The 8 crystals that contain phosphorus in the following table were each treated with PBEsol in VASP, and the table shows the calculated density and mean nearest-neighbour distance. Calculations of this kind do not tell us whether all of these crystals can actually be made, and some of them exist only on paper.

| crystal | density (g/cm³) | mean nearest-neighbour distance (Å) |
|---|---|---|
| HfSi4GeP8 (I-4) | 4.01 | 2.2864 |
| Na2Mn2AsP (P4mm) | 4.31 | 2.5006 |
| NiPb3P4 (I-42m) | 6.71 | 2.3496 |
| CdP2O6 (C2/m) | 4.92 | 1.7103 |
| Al2InP3 (Imm2) | 3.30 | 2.3899 |
| Al2GaInP4 (R3m) | 3.49 | 2.3800 |
| InAg5PO6 (P312) | 7.98 | 1.9853 |
| Ba3SrMg2P3Cl3 (Cm) | 3.39 | 2.7326 |

Of the crystals in the table, InAg5PO6 has the highest density (7.98 g/cm³) and Al2InP3 the lowest density (3.30 g/cm³). On the whole, the mean nearest-neighbour distance is smaller where the density is higher. Na2Mn2AsP and Al2GaInP4 go against this tendency. The density is higher for Na2Mn2AsP (4.31 g/cm³) than for Al2GaInP4 (3.49 g/cm³), whereas the mean nearest-neighbour distance of Na2Mn2AsP, 2.5006 Å, is larger than that of Al2GaInP4, 2.3800 Å.